# Table of volume per atom and formation energy across crystals with the cubic perovskite structure that contain oxygen

Using r2SCAN+rVV10 in the unnamed plane-wave code, we computed the volume per atom and formation energy of 10 crystals with the cubic perovskite structure that contain oxygen. The table summarizes what came out. Note for newcomers: the mean atomic mass column comes from the chemical formula, not from the calculations.

```
crystal  volume per atom (Å³)  mean atomic mass (u)  formation energy (eV/atom)
PbZrO3                 14.279                  69.3                     -2.7122
SnPbO3                 13.416                  74.8                     -1.6253
NbPbO3                 13.261                  69.6                     -2.2292
SrTaO3                 13.003                  63.3                     -3.1791
BaTiO3                 12.633                  46.6                     -3.4882
PbTiO3                 12.084                  60.6                     -2.5894
TiSnO3                 11.914                  42.9                     -2.4247
SrTiO3                 11.836                  36.7                     -3.5319
LaAlO3                 10.780                  42.8                     -3.6953
AlGaO3                  9.445                  28.9                     -1.7553
```

The volume per atom spans a range from 9.445 Å³ for AlGaO3 up to 14.279 Å³ for PbZrO3. The table shows a positive tendency between mean atomic mass and volume per atom. A higher mean atomic mass mostly comes with a larger volume per atom. SnPbO3 and PbZrO3 go against this tendency. The mean atomic mass of SnPbO3 (74.8 u) is higher than that of PbZrO3 (69.3 u), yet its volume per atom (13.416 Å³) is smaller than the volume per atom of PbZrO3 (14.279 Å³). The mean volume per atom is 13.260 Å³ among the 4 crystals that contain lead and 11.602 Å³ among those that do not.